**Computed elastic constant C13, volume per atom, shear modulus and density of selected crystals of 5 elements**

The table below gives the elastic constant C13, volume per atom, shear modulus and density of 11 crystals of 5 elements. All values were calculated with PET-OMat-S in UPET.

```
crystal        structure  C13 (GPa)  volume per atom (Å³)  shear modulus (GPa)  density (g/cm³)
Ta2WMo3C3N3         P31m      201.8                  10.4               162.69            12.11
Hf2TaNbCN3          P4mm      117.6                  11.5               141.88            12.39
Ti2NbVCr2N6        P-3m1      190.6                   9.4               126.30             6.28
Zr2Hf2NbVN6         P3m1      188.2                  11.3               124.74             9.40
ScCrFeCoO6            R3      124.1                  10.3                90.91             4.97
SrScMnFeO6            R3       81.9                  11.5                75.94             4.92
AlGaCu2Rh2Ru2       P4mm      158.5                  13.4                72.41             9.79
Sr4AlGa3Si4H4       P3m1       22.7                  19.0                42.52             3.84
ZrHf4TiSi2O16      P-4m2      136.8                  12.0                33.65             6.73
In6SbAsP2N2         P3m1       37.0                  24.6                22.95             5.48
MgCd4Hg3Se4S4       P3m1       32.5                  27.9                15.86             5.65
```

The shear modulus ranges from 15.86 GPa for MgCd4Hg3Se4S4 to 162.69 GPa for Ta2WMo3C3N3. There is a tendency for the shear modulus to be lower when the volume per atom is larger. One exception is Hf2TaNbCN3. Its volume per atom is larger than that of ScCrFeCoO6 (11.5 Å³ against 10.3 Å³), and still its shear modulus, at 141.88 GPa, is higher than that of ScCrFeCoO6, at 90.91 GPa. Another such case is Ta2WMo3C3N3 compared with Ti2NbVCr2N6. The volume per atom of Ta2WMo3C3N3, 10.4 Å³, is larger than the 9.4 Å³ found for Ti2NbVCr2N6, yet the shear modulus of Ta2WMo3C3N3 (162.69 GPa) is higher than that of Ti2NbVCr2N6 (126.30 GPa).